The following table collects the band gap, mean nearest-neighbour distance, surface energy and ionisation energy for 9 films with (11-20) faces. Every entry comes from a calculation with PBE in the unnamed code.

```json
[
  {"crystal": "GaAlN2(11-20)", "crystal structure": "P3m1", "film": "4.8 Å", "band gap (eV)": 1.5, "mean nearest-neighbour distance (Å)": 1.853, "surface energy (J/m²)": 1.990, "ionisation energy (eV)": 5.4},
  {"crystal": "Y2ScAlO6(11-20)", "crystal structure": "P-6m2", "film": "3.5 Å", "band gap (eV)": 3.5, "mean nearest-neighbour distance (Å)": 1.959, "surface energy (J/m²)": 0.890, "ionisation energy (eV)": 5.9},
  {"crystal": "Al4BiSbAs2(11-20)", "crystal structure": "R3m", "film": "8.5 Å", "band gap (eV)": 0.8, "mean nearest-neighbour distance (Å)": 2.534, "surface energy (J/m²)": 0.463, "ionisation energy (eV)": 4.8},
  {"crystal": "Zn3GeO4(11-20)", "crystal structure": "R3m", "film": "6.8 Å", "band gap (eV)": 0.8, "mean nearest-neighbour distance (Å)": 1.909, "surface energy (J/m²)": 0.447, "ionisation energy (eV)": 5.3},
  {"crystal": "Li4CdP2(11-20)", "crystal structure": "R-3m", "film": "4.4 Å", "band gap (eV)": 1.4, "mean nearest-neighbour distance (Å)": 2.406, "surface energy (J/m²)": 0.447, "ionisation energy (eV)": 3.8},
  {"crystal": "Al2Ga2InSb5(11-20)", "crystal structure": "R3m", "film": "8.9 Å", "band gap (eV)": 0.8, "mean nearest-neighbour distance (Å)": 2.699, "surface energy (J/m²)": 0.425, "ionisation energy (eV)": 4.7},
  {"crystal": "GaInBAs3(11-20)", "crystal structure": "P3m1", "film": "5.9 Å", "band gap (eV)": 0.2, "mean nearest-neighbour distance (Å)": 2.303, "surface energy (J/m²)": 0.324, "ionisation energy (eV)": 4.8},
  {"crystal": "In2SbP(11-20)", "crystal structure": "P3m1", "film": "13.3 Å", "band gap (eV)": 0.5, "mean nearest-neighbour distance (Å)": 2.639, "surface energy (J/m²)": 0.279, "ionisation energy (eV)": 4.7},
  {"crystal": "CdHgTeS(11-20)", "crystal structure": "P3m1", "film": "8.9 Å", "band gap (eV)": 1.1, "mean nearest-neighbour distance (Å)": 2.592, "surface energy (J/m²)": 0.079, "ionisation energy (eV)": 5.5}
]
```

- As a rule, a higher surface energy tends to come with a smaller mean nearest-neighbour distance in this table, though not in every case.
- A departure from this is found for Al4BiSbAs2(11-20) and GaInBAs3(11-20). Although the surface energy of Al4BiSbAs2(11-20) is higher (0.463 J/m² versus 0.324 J/m²), its mean nearest-neighbour distance is larger (2.534 Å versus 2.303 Å).
- The same kind of exception turns up again for Al2Ga2InSb5(11-20) and CdHgTeS(11-20). Here Al2Ga2InSb5(11-20) has the higher surface energy, 0.425 J/m² against 0.079 J/m² for CdHgTeS(11-20), yet its mean nearest-neighbour distance of 2.699 Å is larger than the 2.592 Å found for CdHgTeS(11-20).
- Reading down the mean nearest-neighbour distance column, Al2Ga2InSb5(11-20) has the largest value at 2.699 Å, and GaAlN2(11-20) has the smallest at 1.853 Å.